Computed electron affinity, ionisation energy and band gap of selected single layers that contain bromine

The following table gives calculated electron affinity, ionisation energy and band gap for 7 single layers that contain bromine. The calculations used PBE and were carried out with Quantum ESPRESSO. Structural relaxation was carried out separately, with PBEsol, before the properties were computed.

| crystal | electron affinity (eV) | ionisation energy (eV) | band gap (eV) |
|---|---|---|---|
| NiRuBr6 | 5.50 | 5.803 | 0.3 |
| ZnHgBr4 | 4.71 | 6.712 | 2.0 |
| GeSnPBr | 4.33 | 5.173 | 0.8 |
| GeBr2 | 4.04 | 6.350 | 2.3 |
| Ge2IBr3 | 3.98 | 6.064 | 2.1 |
| CaZnBr4 | 3.84 | 7.298 | 3.5 |
| ZnCdBr4 | 3.54 | 7.009 | 3.5 |

For the 3 crystals that contain zinc, the band gap averages 3.0 eV. The other crystals average 1.4 eV. In general, a larger electron affinity is accompanied by a smaller band gap, with some exceptions. One case that departs from this is ZnHgBr4, whose electron affinity of 4.71 eV exceeds the 4.33 eV of GeSnPBr, while its band gap of 2.0 eV is larger than the 0.8 eV of GeSnPBr.